### Table of density, volume per atom and formation energy for crystals of space group P3m1 that contain carbon

For 7 crystals of space group P3m1 that contain carbon, the density, volume per atom and formation energy were calculated with PBE+D3(BJ) using the unnamed code. The values are given below. No calculation is needed for the mean atomic mass, which is fixed by the formula of each crystal.

| crystal | density (g/cm³) | volume per atom (Å³) | formation energy (eV/atom) | mean atomic mass (u) |
|---|---|---|---|---|
| ZrSi2Te8C | 3.029 | 53.9 | 0.69 | 98 |
| ScInCS | 4.138 | 20.5 | -0.37 | 51 |
| Si2SnTe8C | 3.109 | 53.7 | 0.73 | 101 |
| SiGe3C4 | 3.809 | 16.0 | 0.71 | 37 |
| Ge3PbC4 | 6.103 | 16.1 | 1.15 | 59 |
| HfSi2Te8C | 3.267 | 53.7 | 0.72 | 106 |
| Ge3SnC4 | 5.045 | 15.8 | 1.01 | 48 |

Where a crystal has a higher density than another, its volume per atom is in most cases smaller. An exception is found for ScInCS and SiGe3C4: ScInCS has the higher density of the two (4.138 g/cm³ against 3.809 g/cm³), yet its volume per atom is larger (20.5 Å³ against 16.0 Å³).

For ScInCS, the volume per atom is larger than for SiGe3C4, yet the density is higher. This follows from the mean atomic masses, 51 u for ScInCS against 37 u for SiGe3C4: density is mean atomic mass divided by volume per atom, and the mass ratio exceeds the volume ratio. The smallest volume per atom is obtained for Ge3SnC4 (15.8 Å³) and the largest volume per atom for ZrSi2Te8C (53.9 Å³).